Films that contain silicon: calculated surface energy relative to the bulk and H2, ionisation energy, band gap and electron affinity

Using GPAW 26.7.0, we computed the surface energy relative to the bulk and H2, ionisation energy, band gap and electron affinity of 8 films that contain silicon at the PBEsol level. The results are listed in the table.

| crystal | crystal structure | film | surface energy against bulk and H2 (J/m²) | ionisation energy (eV) | band gap (eV) | electron affinity (eV) |
|---|---|---|---|---|---|---|
| Si5Ge(11-20) | P3m1 | 7.8 Å, H-capped | 0.19 | 4.7 | 1.107 | 3.56 |
| SiSn(10-10) | P-3m1 | 14.7 Å, H-capped | 0.29 | 4.4 | 0.549 | 3.84 |
| Si5Sn(11-20) | P3m1 | 7.9 Å, H-capped | 0.11 | 4.7 | 1.089 | 3.57 |
| Si3Ge2C(100) | I-4m2 | 3.7 Å, H-capped | −0.09 | 4.4 | 0.962 | 3.43 |
| Si3Ge2Sn(010) | Imm2 | 8.1 Å, H-capped | 0.26 | 4.4 | 0.807 | 3.59 |
| SiGe3(100) | P-4m2 | 13.9 Å, H-capped | 0.32 | 4.3 | 0.755 | 3.58 |
| SiC(11-20) | wurtzite | 6.2 Å, H-capped | 0.00 | 5.3 | 3.253 | 2.03 |
| SiGe2Sn(010) | Fmm2 | 4.9 Å, H-capped | 0.45 | 5.0 | 1.297 | 3.68 |

Among the crystals considered, SiC(11-20) has the highest ionisation energy (5.3 eV), whereas SiGe3(100) has the lowest ionisation energy (4.3 eV). The band gap and the ionisation energy are positively correlated: where the band gap is larger, the ionisation energy is usually higher too. For SiGe3(100) and SiSn(10-10) the trend is reversed: SiGe3(100) has the larger band gap of the two (0.755 eV against 0.549 eV), while its ionisation energy is lower (4.3 eV against 4.4 eV).